Calculated maximum shift of a host atom and outward shift of the neighbours of yttrium vacancies

In MACE 0.3.16, with MACE-MPA-0+D3(BJ), the maximum shift of a host atom and outward shift of the neighbours were calculated for 12 yttrium vacancies, and the table reports the results.

```
crystal    crystal structure                                     defect  max. shift of a host atom (Å)  mean outward shift of neighbours (Å)
YInO3                    R32                Y vacancy, cell of 29 atoms                           0.30                                 0.234
YNbO4                   P2/c                Y vacancy, cell of 23 atoms                           0.84                                 0.267
YScInN3                 Cmmm  Y vacancy (site 2 of 2), cell of 23 atoms                           0.13                                 0.087
YAl3O6                    R3                Y vacancy, cell of 39 atoms                           0.18                                 0.019
Y2SiGeO7                  Cm                Y vacancy, cell of 32 atoms                           0.80                                 0.381
YVO4                I4_1/amd                Y vacancy, cell of 35 atoms                           0.19                                 0.112
Y2InN3                  Immm                Y vacancy, cell of 29 atoms                           0.19                                 0.165
Y2Sc2AlN5                R3m  Y vacancy (site 2 of 2), cell of 29 atoms                           0.15                                 0.140
Y2TaNbO8                  C2  Y vacancy (site 2 of 2), cell of 23 atoms                           0.80                                 0.226
LaYAl2O6                 R32                Y vacancy, cell of 39 atoms                           0.28                                 0.282
YTaO4                   P2/c                Y vacancy, cell of 23 atoms                           0.81                                 0.256
YN                  P6_3/mmc                Y vacancy, cell of 47 atoms                           0.32                                 0.263
```

Of all entries, the Y vacancy in YNbO4 shows the largest maximum shift of a host atom and the Y vacancy in YScInN3 the smallest, with 0.84 Å and 0.13 Å respectively. Taken over the whole table, a larger outward shift of the neighbours is mostly found together with a larger maximum shift of a host atom. The tendency does not hold for the Y vacancy in Y2TaNbO8 and the Y vacancy in LaYAl2O6. Of the two, the Y vacancy in Y2TaNbO8 has the larger maximum shift of a host atom (0.80 Å against 0.28 Å), while its outward shift of the neighbours is smaller: 0.226 Å against 0.282 Å. Also at odds with the tendency are the Y vacancy in YNbO4 and the Y vacancy in Y2SiGeO7. With 0.84 Å against 0.80 Å, the Y vacancy in YNbO4 has the larger maximum shift of a host atom, while its outward shift of the neighbours is smaller (0.267 Å compared with 0.381 Å for the Y vacancy in Y2SiGeO7). The 8 crystals that contain oxygen have a mean maximum shift of a host atom of 0.53 Å, the others one of 0.20 Å.